## Calculated minimum direct gap, electron affinity and ionisation energy of films with (100) faces

Each row gives the minimum direct gap, electron affinity and ionisation energy of one of 13 films with (100) faces, as calculated with HSEsol in VASP 6.6.1. Structures had been relaxed with PBEsol before these calculations.

```
crystal            crystal structure                     film  minimum direct gap (eV)  electron affinity (eV)  ionisation energy (eV)
SnPb2S3(100)                    Immm                    8.3 Å                      1.6                    3.38                   4.876
Si2Sn(100)                  I4_1/amd          6.1 Å, H-capped                      1.5                    3.39                   4.915
SiGeSn(100)                     C2/m          6.2 Å, H-capped                      1.7                    3.42                   5.127
GaInP2(100)                   Pmn2_1                    8.0 Å                      2.6                    3.54                   5.923
Al2AsP(100)                   Pmn2_1                    3.9 Å                      2.8                    3.59                   6.358
ScAlAsP(100)                  Pmn2_1                    6.1 Å                      1.5                    3.64                   5.091
SiO2(100)                     rutile                    4.2 Å                      6.6                    3.73                  10.257
PaSbP(100)                         –    9 Å, P at the surface                      0.5                    4.12                   4.476
Zn3Hg3Te2Se4(100)                  –  11 Å, Te at the surface                      1.2                    4.17                   5.337
LaNbSi2O8(100)                 I-4m2                   10.3 Å                      3.9                    4.20                   8.113
HfTiO4(100)                       C2                    9.7 Å                      4.6                    4.23                   8.821
MgHfTiO5(100)                   C2/m                   10.0 Å                      4.2                    4.29                   8.457
CuAgO(100)                    P4_322                    8.8 Å                      0.7                    5.56                   6.234
```

The highest ionisation energy in the table belongs to SiO2(100) (10.257 eV), the lowest to PaSbP(100) (4.476 eV). As a rule, a larger minimum direct gap goes with a higher ionisation energy, though not in every case. Compare SnPb2S3(100) with CuAgO(100): minimum direct gap 1.6 eV against 0.7 eV, ionisation energy 4.876 eV against 6.234 eV. The minimum direct gap of SnPb2S3(100) is larger, yet its ionisation energy is lower. The 5 crystals that contain oxygen have a mean ionisation energy of 8.376 eV, the others one of 5.263 eV.